Minimum direct gaps of crystals of space group P-3m1

For 8 crystals of space group P-3m1, the table gives the minimum direct gaps. These values come from calculations with MS2, carried out in GPAW. The geometry of each crystal comes from an earlier relaxation with rev-vdW-DF2. The mean atomic mass is not a calculated result. It follows directly from the formula.

```
crystal      mean atomic mass (u)  minimum direct gap (eV)
Sc4GeTe7                    95.47                      1.2
Sc2Ge2S5                    43.94                      1.1
Sc2Ge2Te5                   97.02                      0.8
Ge2Sb2S5                    61.01                      0.4
GeBi4Te7                   150.15                      0.4
Ge2As2Te5                  103.68                      0.4
GeBi2Sb2Te7                135.61                      0.3
Ge2Sb2Te5                  114.09                      0.3
```

The mean minimum direct gap is 1.0 eV for the 3 crystals that contain scandium and 0.4 eV for all the others. On the whole, crystals with a larger minimum direct gap have a lower mean atomic mass, though there are exceptions.

Sc2Ge2Te5 does not fit this tendency: its minimum direct gap is larger than that of Ge2Sb2S5 (0.8 eV against 0.4 eV), yet its mean atomic mass is higher (97.02 u against 61.01 u). GeBi4Te7 and Ge2Sb2Te5 also fail to follow the pattern. The values 0.4 eV and 0.3 eV give GeBi4Te7 the larger minimum direct gap, but GeBi4Te7 reaches a mean atomic mass of 150.15 u, which is higher than the 114.09 u of Ge2Sb2Te5.